Calculated distance to the site's neighbours, change in volume per atom and density of states near the Fermi level for point defects in crystals that contain tantalum

Calculations with PBEsol in VASP 6.6.1 give the distance to the site's neighbours, change in volume per atom and density of states near the Fermi level shown here. The set holds 9 point defects in crystals that contain tantalum.

| crystal | crystal structure | defect | mean distance to neighbours (Å) | change in volume (%) | DOS within 0.4 eV of the Fermi level (states/eV per atom) |
|---|---|---|---|---|---|
| Ba2TaSnO6 | P4/mmm | 25% K | 2.9352 | −3.73 | 0.076 |
| Ta2WSi6 | C222 | 16.7% Sn | 2.9060 | 7.29 | 0.274 |
| TaAl3 | I4/mmm | Sc-doped, cell of 36 atoms | 2.8381 | 1.05 | 0.229 |
| Ti3TaSi3Ge | Pmm2 | 16.7% Zr, −1.2% biaxial strain in the (001) plane | 2.8267 | 1.41 | 0.552 |
| Ta5W4Mo | P4/mmm | Hf-doped, cell of 40 atoms | 2.8043 | 0.34 | 0.777 |
| TaWMoN3 | P3m1 | Bi-doped, cell of 24 atoms | 2.4555 | 4.12 | 0.470 |
| TaIrSi | Pnma | Pt-doped, cell of 24 atoms | 2.4368 | 0.24 | 0.330 |
| HfTa2Nb3N6 | Amm2 | Pb-doped, cell of 24 atoms | 2.4342 | 4.01 | 0.284 |
| TaW2N3 | Amm2 | 6.67% C, −1.5% biaxial strain in the (100) plane | 2.1631 | −0.23 | 0.392 |

Change in volume per atom spans from −3.73 % for Ba2TaSnO6 with 25% K to 7.29 % for Ta2WSi6 with 16.7% Sn. So Ta2WSi6 with 16.7% Sn has the largest change in volume per atom and Ba2TaSnO6 with 25% K the smallest change in volume per atom. No clear link between change in volume per atom and density of states near the Fermi level appears here.